Table of bulk modulus and shear modulus for crystals that contain tantalum

The table lists the calculated bulk modulus and shear modulus of 12 crystals that contain tantalum. All values were obtained with PET-OMat-S+D3(BJ) in UPET.

| crystal | structure | bulk modulus (GPa) | shear modulus (GPa) |
|---|---|---|---|
| TaAlCl8 | P2 | 6.7 | 4 |
| YTaCl8 | P2 | 11.0 | 5 |
| TaPBr8 | P2/m | 16.1 | 10 |
| TaCu3Te3Se | R3m | 35.2 | 24 |
| TaNb2BiO10 | P-4 | 44.1 | 28 |
| TaVMo2O11 | R3m | 67.2 | 32 |
| TaNb2PO10 | P-4 | 48.7 | 45 |
| TaNbSb2 | Cc | 142.8 | 65 |
| TaNbSb2 | C2 | 142.8 | 66 |
| Li2TaSbO6 | R3 | 146.4 | 109 |
| TaNbP2 | C2 | 207.5 | 119 |
| TaNb2N3 | Cm | 342.2 | 225 |

In the table, the shear modulus of TaNb2N3 (225 GPa) is the highest, and that of TaAlCl8 (4 GPa) the lowest. Across the table, the shear modulus mostly increases with the bulk modulus. The tendency does not hold for TaVMo2O11 compared with TaNb2PO10. Although the bulk modulus of TaVMo2O11 is higher, at 67.2 GPa against 48.7 GPa, its shear modulus of 32 GPa is lower than the 45 GPa of TaNb2PO10. The 6 crystals that contain niobium have a mean shear modulus of 91 GPa, the others a mean of 31 GPa.